Scope: 14 crystals that contain lithium. Quantities: effective electron mass and density. All were calculated with r2SCAN+rVV10 in the unnamed code.

```json
[
  {"crystal": "LiGaS2 (I-42d)", "electron mass (mₑ)": 0.363, "density (g/cm³)": 2.966},
  {"crystal": "LiBiTeO6 (Imma)", "electron mass (mₑ)": 0.365, "density (g/cm³)": 5.304},
  {"crystal": "Li2MgNb2O7 (I4/mmm)", "electron mass (mₑ)": 0.463, "density (g/cm³)": 4.094},
  {"crystal": "Li2BiSbO6 (R3)", "electron mass (mₑ)": 0.481, "density (g/cm³)": 6.285},
  {"crystal": "CsLiZnF4 (P4/mmm)", "electron mass (mₑ)": 0.545, "density (g/cm³)": 4.234},
  {"crystal": "Li2BiPO6 (R3)", "electron mass (mₑ)": 0.562, "density (g/cm³)": 5.818},
  {"crystal": "CsLiCdF4 (P4/mmm)", "electron mass (mₑ)": 0.574, "density (g/cm³)": 4.059},
  {"crystal": "Li2TaNbO6 (R-3)", "electron mass (mₑ)": 0.659, "density (g/cm³)": 6.073},
  {"crystal": "Li2Nb2ZnO7 (I4/mmm)", "electron mass (mₑ)": 0.766, "density (g/cm³)": 4.606},
  {"crystal": "Li4GeCO6 (C2)", "electron mass (mₑ)": 1.303, "density (g/cm³)": 3.006},
  {"crystal": "LiNbO3 (C2/m)", "electron mass (mₑ)": 1.329, "density (g/cm³)": 4.178},
  {"crystal": "Li4ZrCO6 (C2)", "electron mass (mₑ)": 1.467, "density (g/cm³)": 2.947},
  {"crystal": "Li4HfCO6 (C2)", "electron mass (mₑ)": 1.514, "density (g/cm³)": 4.127},
  {"crystal": "Li2TaNbO6 (C2/c)", "electron mass (mₑ)": 1.542, "density (g/cm³)": 5.431}
]
```

Li2TaNbO6 (C2/c) has the largest effective electron mass in the table, at 1.542 mₑ. LiGaS2 has the smallest, at 0.363 mₑ. Knowing the density of a crystal in this table does not help predict its effective electron mass.